We report the maximum zone-centre phonon frequency without LO shift, Debye temperature and mean nearest-neighbour distance of 16 crystals that contain silicon. All values were obtained from GFN1-xTB calculations performed with tblite 0.8.0. Calculations of this kind do not establish whether all of these crystals can be synthesised, and some of them exist only as hypothetical structures.

| crystal | max. phonon at Γ, no LO shift (cm⁻¹) | elastic Debye temperature (K) | mean nearest-neighbour distance (Å) |
|---|---|---|---|
| Si10GeSn5 (P2) | 472.03 | 296.50 | 2.4605 |
| Si2SnN4 (Imma) | 791.90 | 818.77 | 1.8458 |
| Si5Ge5PbC (Cm) | 735.21 | 347.01 | 2.3005 |
| Co2Ni2Si3Ge (Pm) | 381.68 | 399.08 | 2.3410 |
| Si7SnC8 (F-43m) | 751.59 | 853.79 | 1.9357 |
| Si9Sn (I-4) | 459.35 | 468.65 | 2.4278 |
| CoSi (P2_13) | 409.68 | 509.09 | 2.3799 |
| SiC2 (P3m1) | 1076.51 | 1113.62 | 1.7144 |
| Si3Ge5Sn2 (R3m) | 347.99 | 293.10 | 2.4727 |
| Si3Sn7 (R3m) | 475.59 | 214.87 | 2.6282 |
| Si5Sn (C2/m) | 473.60 | 405.65 | 2.4225 |
| Si4GeSn (P3m1) | 426.92 | 346.67 | 2.4445 |
| SiSn (zinc blende) | 360.56 | 257.25 | 2.6126 |
| TiSi4C5 (R3m) | 796.26 | 813.08 | 1.9228 |
| NbSi3Ge2C2 (Cm) | 820.15 | 383.78 | 2.1009 |
| Si5GeSn2 (Cmm2) | 466.85 | 328.05 | 2.4515 |

Among the crystals considered, SiC2 has the highest Debye temperature (1113.62 K), while Si3Sn7 has the lowest (214.87 K). In general, the Debye temperature is lower where the mean nearest-neighbour distance is larger, although the relation is not strict. This tendency is not without exceptions. Although Si9Sn has the larger mean nearest-neighbour distance (2.4278 Å against 2.3005 Å for Si5Ge5PbC), its Debye temperature of 468.65 K is higher than that of Si5Ge5PbC, 347.01 K. Crystals that contain carbon, 5 in number, show a mean Debye temperature of 702.26 K, whereas the others show a mean of 394.33 K.